The table lists the calculated minimum direct gaps of 10 crystals that contain caesium, obtained with RPBE in VASP 6.6.1. Structures had previously been relaxed with PBEsol. The column for mean atomic mass reflects the formula alone, not the calculations.

| crystal | mean atomic mass (u) | minimum direct gap (eV) |
|---|---|---|
| Cs2PbS3 (Cmcm) | 94.87 | 0.7 |
| CsTiCuN2 (P-4m2) | 54.47 | 1.1 |
| Cs4NaLiSb2Cl12 (I4/mmm) | 61.52 | 1.2 |
| CsRbPb2I6 (P4/mmm) | 139.42 | 1.3 |
| Cs2SnBr6 (Fm-3m) | 95.99 | 1.5 |
| Cs2AuAsF6 (Fm-3m) | 65.17 | 1.6 |
| Cs2PtH6 (Fm-3m) | 51.88 | 4.1 |
| Cs2YAgCl6 (Fm-3m) | 67.53 | 4.2 |
| Cs2LiYCl6 (Fm-3m) | 57.44 | 5.1 |
| CsSrBr3 (Pnma) | 92.05 | 5.1 |

The minimum direct gap of these crystals shows no clear dependence on their mean atomic mass.